### Transverse speed of sound and density of crystals of space group P2/c

The table below lists the transverse speed of sound and density of 12 crystals of space group P2/c, calculated with MACE-MPA-0 in MACE.

```
crystal    transverse speed of sound (km/s)  density (g/cm³)
LiAuTe4                               1.144              6.6
SnPbP2                                1.274              6.0
LuNbO4                                2.841              7.6
LaNbO4                                2.932              5.8
Co8PdRu                               3.187              9.5
ScTaO4                                3.206              6.7
YNbO4                                 3.340              5.3
Hf2SiGeO8                             3.561              7.1
ScNbO4                                3.643              4.6
TiAl4Mo                               3.652              4.5
YSc4GaN6                              4.718              4.9
TiVSi4                                5.063              4.4
```

Compare the density and transverse speed of sound columns: a higher density tends to go with a lower transverse speed of sound. An exception is Co8PdRu: its density is higher than that of LiAuTe4 (9.5 g/cm³ against 6.6 g/cm³), yet its transverse speed of sound is higher (3.187 km/s against 1.144 km/s). The same happens with Hf2SiGeO8 and LaNbO4: the density of Hf2SiGeO8 is higher (7.1 g/cm³ against 5.8 g/cm³), but its transverse speed of sound of 3.561 km/s is higher than the 2.932 km/s of LaNbO4. A series in which one element moves down its group shows the transverse speed of sound decreasing at every step: ScNbO4 3.643 km/s, YNbO4 3.340 km/s, LaNbO4 2.932 km/s.